The table below lists the density and formation energy of 10 crystals that contain copper, all calculated with PBE in VASP.

```
crystal       structure  density (g/cm³)  formation energy (eV/atom)
ZnCu6Bi            Pmm2             9.39                       0.089
NiCu11            P-6m2             8.81                       0.018
Cu2TeSe           P-6m2             7.26                      -0.012
AlNiCu2            P2/m             7.25                      -0.246
Cd4Cu4AsP3        P-43m             6.42                       0.083
CoCuAs2P2            P1             5.73                      -0.123
Al8Cu3Rh             C2             4.66                      -0.298
CuO2              Fd-3m             4.48                      -0.047
NaLiTiCu2Se4      P-42m             3.98                      -0.876
CuSiP2            I-42d             3.52                      -0.137
```

Crystals with a higher density mostly have a higher formation energy as well, though the trend is not strict. An exception to this trend shows up with AlNiCu2 and CuO2. Although AlNiCu2 has the higher density of the two (7.25 g/cm³ against 4.48 g/cm³), its formation energy is lower, at -0.246 eV/atom against -0.047 eV/atom. At the top of the range, the density of ZnCu6Bi is highest, at 9.39 g/cm³. At the bottom sits CuSiP2, with 3.52 g/cm³.